The table lists the mean nearest-neighbour distance, density and bulk modulus of 7 crystals of three elements, as calculated with PBEsol in the unnamed code. The mean atomic mass is derived from the formula of each crystal rather than calculated.

```
crystal  structure  mean nearest-neighbour distance (Å)  mean atomic mass (u)  density (g/cm³)  bulk modulus (GPa)
HfZnBi      P4/mmm                               3.0261                 151.0             11.4               61.25
InNiAu2      I-4m2                               2.8289                 141.9             14.6              155.28
MgHgS2       I-42d                               2.4690                  72.3              5.0               58.52
Ta8BC3        P422                               2.3954                 124.5             16.1              281.76
HfTi3N4      Pm-3m                               2.1488                  47.3              7.9              290.82
NaAuO         Cmme                               2.0590                  78.7              7.1               47.14
LiWO3         R-3c                               1.9647                  47.8              7.6              151.42
```

The highest density in the table is found for Ta8BC3 (16.1 g/cm³), the lowest for MgHgS2 (5.0 g/cm³). In general, the density is higher where the bulk modulus is higher. HfTi3N4 and InNiAu2 go against this. Although the bulk modulus of HfTi3N4 (290.82 GPa) is higher than that of InNiAu2 (155.28 GPa), a lower density is obtained for HfTi3N4: 7.9 g/cm³ against 14.6 g/cm³.